The table below lists the gap between filled and empty levels and maximum atomic spin moment of 8 point defects in crystals that contain sulfur. All values were calculated with PBE0@PBE in GPAW. Before these calculations, all structures had been relaxed with PBEsol.

| crystal | crystal structure | defect | gap between filled and empty levels (eV) | max. spin moment of an atom (μB) |
|---|---|---|---|---|
| Tl3AsS3 | R3m | Sn-doped, +1.6% biaxial strain in the (0001) plane, cell of 28 atoms | 0.951 | 0.1 |
| PbSO3 | P2_1/m | Ga-doped, cell of 30 atoms | 2.485 | 0.3 |
| GaS | – | Zn-doped, sheet, cell of 36 atoms | 1.505 | 0.1 |
| WSeS | – | P-doped, sheet, cell of 36 atoms | 1.171 | 0.1 |
| MgSO4 | Pnma | 6.25% N | 3.542 | 0.3 |
| Li3SbS3 | R-3 | Si-doped, cell of 28 atoms | 2.035 | 0.2 |
| Be3CdSe3S | R3m | Cd-on-S antisite, cell of 32 atoms | 1.556 | 0.1 |
| Na2Zn2S3 | P2_1/c | Pb-doped, cell of 28 atoms | 1.749 | 0.2 |

When the crystals were compared, those with a larger maximum atomic spin moment mostly also had a larger gap between filled and empty levels.